# Table of maximum gap near the Fermi level, distance to the site's neighbours and change in volume per atom for point defects in crystals that contain aluminium

For this report I calculated the maximum gap near the Fermi level, distance to the site's neighbours and change in volume per atom of 8 point defects in crystals that contain aluminium with r2SCAN+rVV10, using the unnamed plane-wave code, and the results are collected in the table.

```
crystal     crystal structure                      defect  max. gap near the Fermi level (eV)  mean distance to neighbours (Å)  change in volume (%)
Al2InSbAs2               P3m1                      25% Se                                 0.5                            2.664                  −1.3
Al6Ge5                   R-3c  Si-doped, cell of 66 atoms                                 0.7                            2.568                  −0.2
AlB2PN2                    Cm                        5% O                                 0.8                            1.417                  −1.7
Al2GaAsP2               I-4m2                      10% Pb                                 1.1                            2.707                   2.7
GaAlAs2                Pmn2_1  Si-doped, cell of 32 atoms                                 1.5                            2.408                   0.1
AlGaIn2O6                  R3  Sn-doped, cell of 40 atoms                                 2.5                            2.066                   3.5
Al2GaInO6                  R3  Sn-doped, cell of 40 atoms                                 3.3                            2.075                   3.8
CaAl2O4                P2_1/m  Hg-doped, cell of 56 atoms                                 3.5                            2.145                   3.2
```

The maximum gap near the Fermi level ranges from 0.5 eV for Al2InSbAs2 with 25% Se to 3.5 eV for Hg-doped CaAl2O4. Crystals with a larger maximum gap near the Fermi level mostly have a larger change in volume per atom as well, though this is a tendency and not a strict rule. I noticed at least one case that does not fit. With 0.8 eV, the maximum gap near the Fermi level of AlB2PN2 with 5% O is larger than the 0.5 eV of Al2InSbAs2 with 25% Se, but the change in volume per atom of AlB2PN2 with 5% O is smaller, at −1.7 % against −1.3 %.